**Electron affinity, band gap and ionisation energy of films with (110) faces that contain tin**

The electron affinity, band gap and ionisation energy given here for 12 films with (110) faces that contain tin come from PBEsol calculations in SIESTA 5.4.2.

```
crystal            crystal structure                             film  electron affinity (eV)  band gap (eV)  ionisation energy (eV)
MoSnO4(110)                   I4_1md                            4.7 Å                    3.85           2.78                     6.6
Ti3Sn3Se2S10(110)                  –           8 Å, Se at the surface                    5.46           0.47                     5.9
TiSnS4(110)                        –            8 Å, S at the surface                    5.44           0.49                     5.9
Cs2SnI4Br2(110)                 Imm2                            6.6 Å                    4.77           0.73                     5.5
TiPtSn2Te8(110)                    –          11 Å, Ti at the surface                    4.59           0.40                     5.0
HfPtSn2Te8(110)                    –          11 Å, Hf at the surface                    4.57           0.30                     4.9
Sn(110)                      diamond                  4.6 Å, H-capped                    3.41           1.43                     4.8
ZrPtSn2Te8(110)                    –          11 Å, Zr at the surface                    4.59           0.24                     4.8
SiGe2Sn(110)                   I-42d                  6.2 Å, H-capped                    3.23           1.40                     4.6
Sn2H(110)                          –  9 Å, H-capped, H at the surface                    4.14           0.43                     4.6
SnC(110)                 zinc blende                  9.0 Å, H-capped                    2.71           1.75                     4.5
GeSn(110)                zinc blende                  8.6 Å, H-capped                    3.60           0.82                     4.4
```

Electron affinity and ionisation energy tend to rise together: a larger electron affinity mostly means a higher ionisation energy. Against this, TiPtSn2Te8(110) has a larger electron affinity than MoSnO4(110) (4.59 eV against 3.85 eV) but a lower ionisation energy (5.0 eV against 6.6 eV). The electron affinity ranges from 2.71 eV for SnC(110) to 5.46 eV for Ti3Sn3Se2S10(110). Crystals that contain titanium (3 in the table) average 5.16 eV in electron affinity, the remaining ones 3.87 eV.